## Worked example: density of states near the Fermi level, surface energy and work function of films with (100) faces

The table below lists the density of states near the Fermi level, surface energy and work function of 7 films with (100) faces. All values were calculated with r2SCAN in the unnamed code.

```
crystal          crystal structure    film  DOS within 0.2 eV of the Fermi level (states/eV per atom)  surface energy (J/m²)  work function (eV)
NbW2Mo3(100)                  C2/m  19.0 Å                                                      0.584                  3.908                 4.1
Ta2Ni3(100)                 P4/nmm   4.7 Å                                                      1.129                  3.184                 4.2
Nb2Mo3(100)                   C2/m  13.0 Å                                                      0.710                  3.105                 4.0
Ti2NiPtSi2(100)             Pmn2_1   7.4 Å                                                      0.729                  2.551                 4.6
TiTaSi4(100)                  Amm2   5.3 Å                                                      0.602                  2.043                 4.7
AgPd3(100)                  I4/mmm   5.8 Å                                                      1.073                  1.553                 4.9
InNiPdSb(100)               Pmn2_1   7.3 Å                                                      0.416                  1.057                 4.5
```

Of all crystals in the table, NbW2Mo3(100) has the highest surface energy, 3.908 J/m², while InNiPdSb(100) has the lowest surface energy, 1.057 J/m². As a rule, crystals with a larger work function are seen to have a lower surface energy, although there are exceptions. The trend does not hold everywhere. Compared with InNiPdSb(100), TiTaSi4(100) has a larger work function (4.7 eV against 4.5 eV), but its surface energy is higher (2.043 J/m² against 1.057 J/m²).